Crystals of space group I-4m2 that contain selenium: minimum direct gaps

The table below covers 14 crystals of space group I-4m2 that contain selenium. The minimum direct gaps in it were calculated with HSE06, using VASP. We took the structures as relaxed with r2SCAN and then ran the calculations on them. The mean atomic mass isn't something we calculated. It follows directly from the formula.

```
crystal     mean atomic mass (u)  minimum direct gap (eV)
Zn2BeSeS2                   47.1                      3.6
MgZn2SeS2                   49.7                      3.2
Zn2CdSeS2                   64.4                      2.4
Zn5TeSe4                    77.0                      2.1
Zn5Te4Se                    91.6                      2.0
Al2CuAsSe2                  58.4                      1.8
MgCd4Se5                    86.9                      1.8
ZnCd4Se5                    91.0                      1.6
Mg3Hg2Se5                   86.9                      1.4
Cd5Te4Se                   115.1                      1.4
Cd4HgSe5                   104.5                      1.1
Ga2AgAsSe2                  80.0                      0.9
In2AgAsSe2                  95.1                      0.6
MgHg4Se5                   122.2                      0.4
```

Now compare minimum direct gap with mean atomic mass: crystals with a larger minimum direct gap mostly have a lower mean atomic mass. If you compare Zn5Te4Se with Ga2AgAsSe2, it goes against the trend. Zn5Te4Se has the larger minimum direct gap (2.0 eV against 0.9 eV), and still its mean atomic mass (91.6 u) is higher than that of Ga2AgAsSe2 (80.0 u).